# Films with (110) faces: surface energy and mean nearest-neighbour distance

We report calculated surface energy and mean nearest-neighbour distance for 6 films with (110) faces. Calculations used MACE-MPA-0 in MACE 0.3.16.

| crystal | crystal structure | film | surface energy (J/m²) | mean nearest-neighbour distance (Å) |
|---|---|---|---|---|
| MnCoB4(110) | Pmm2 | 7.1 Å | 1.69 | 1.7981 |
| BeCo(110) | CsCl type | 10.9 Å | 2.70 | 2.2273 |
| Cr(110) | bcc | 10.1 Å | 3.07 | 2.4343 |
| GaAs(110) | zinc blende | 18.3 Å | 0.57 | 2.4730 |
| Ga3Sb2As(110) | Cmc2_1 | 12.4 Å | 0.40 | 2.5391 |
| InAs(110) | zinc blende | 12.9 Å | 0.47 | 2.6573 |

Among the listed crystals, surface energy is highest for Cr(110) (3.07 J/m²) and lowest for Ga3Sb2As(110) (0.40 J/m²). In most cases the surface energy is lower where the mean nearest-neighbour distance is larger. Compared with MnCoB4(110), Cr(110) has a larger mean nearest-neighbour distance (2.4343 Å against 1.7981 Å), while its surface energy is higher (3.07 J/m² against 1.69 J/m²).